This table gives the distance to the site's neighbours and change in volume per atom of 15 point defects in crystals that contain zinc. The values are results of calculations with PET-OMat-S in UPET.

```
crystal	crystal structure	defect	mean distance to neighbours (Å)	change in volume (%)
MgZn3O4	Pm	12.5% N	1.9847	0.161
MgZnO2	Amm2	B-doped, cell of 24 atoms	2.0060	2.325
Zn2In2CdO6	R3m	Mg-doped, cell of 44 atoms	2.0709	-0.122
MgZnCd2O4	P3m1	In-doped, cell of 32 atoms	2.1044	0.082
Zn3GaInO6	R3m	Mg-doped, cell of 44 atoms	2.1696	-1.004
ZnO	I4/mmm	25% Fe, −0.8% biaxial strain in the (001) plane	2.1779	0.859
ZnCu2GeSe4	I-42m	P-doped, cell of 32 atoms	2.2791	-1.118
MgZnCdO3	P3m1	Bi-doped, −1% biaxial strain in the (0001) plane, cell of 24 atoms	2.2984	4.677
ZnS	wurtzite	5.56% Ga	2.3346	-0.115
ZnCdSeS	P3m1	Ga-doped, cell of 36 atoms	2.4306	0.493
Cu2ZnSnSe4	I-42m	Ga-doped, cell of 32 atoms	2.4727	-1.718
ZnSnP2	I-42d	Y-doped, cell of 32 atoms	2.6722	1.353
CdZnS2	Cmc2_1	25% Sb, −2% biaxial strain in the (10-10) plane	2.7615	0.764
Y2Zn17	R-3m	2.94% Ni	2.8230	-0.738
Zn5TeSe4	I-4m2	10% Sb	2.8974	5.087
```

The change in volume per atom spans a range from −1.718 % for Ga-doped Cu2ZnSnSe4 to 5.087 % for Zn5TeSe4 with 10% Sb. In this table, the distance to the site's neighbours and the change in volume per atom show no clear relation. A similar distance to the site's neighbours does not imply a similar change in volume per atom. For Bi-doped MgZnCdO3 the values are 2.2984 Å and 4.677 %. For ZnS with 5.56% Ga they are 2.3346 Å and −0.115 %.